### Calculated longitudinal speed of sound and transverse speed of sound of crystals of space group C2/m that contain germanium

Listed here are the longitudinal speed of sound and transverse speed of sound of 13 crystals of space group C2/m that contain germanium, as obtained from MACE-MPA-0 calculations run in MACE.

| crystal | longitudinal speed of sound (km/s) | transverse speed of sound (km/s) |
|---|---|---|
| Ge3Sn2Te5 | 3.5 | 2.02 |
| Pt4SiGe | 3.6 | 1.49 |
| Ge3SnTe2Se2 | 3.8 | 2.10 |
| Ge4TeSeS2 | 4.4 | 2.43 |
| CaHfRu4Ge4 | 4.5 | 2.13 |
| Ge5Se3S2 | 4.6 | 2.52 |
| MnCoGe2 | 4.9 | 2.95 |
| VW2Ge6 | 5.5 | 3.43 |
| ZnGeO3 | 6.0 | 2.89 |
| In2SiGeO7 | 6.1 | 3.13 |
| WSiGe | 6.4 | 3.85 |
| Sc4GeO8 | 6.9 | 3.66 |
| Hf2SiGeO8 | 7.0 | 3.90 |

- The highest transverse speed of sound in the table belongs to Hf2SiGeO8, at 3.90 km/s. The lowest belongs to Pt4SiGe, at 1.49 km/s.
- In most cases, the crystals with a higher transverse speed of sound are also those with a higher longitudinal speed of sound.
- The tendency does not hold for Ge3Sn2Te5 and Pt4SiGe. With 2.02 km/s against 1.49 km/s, Ge3Sn2Te5 has the higher transverse speed of sound, but with 3.5 km/s against 3.6 km/s, its longitudinal speed of sound is lower.
- If we separate the 4 crystals that contain oxygen from the rest, their mean transverse speed of sound is 3.40 km/s, against 2.55 km/s for the rest.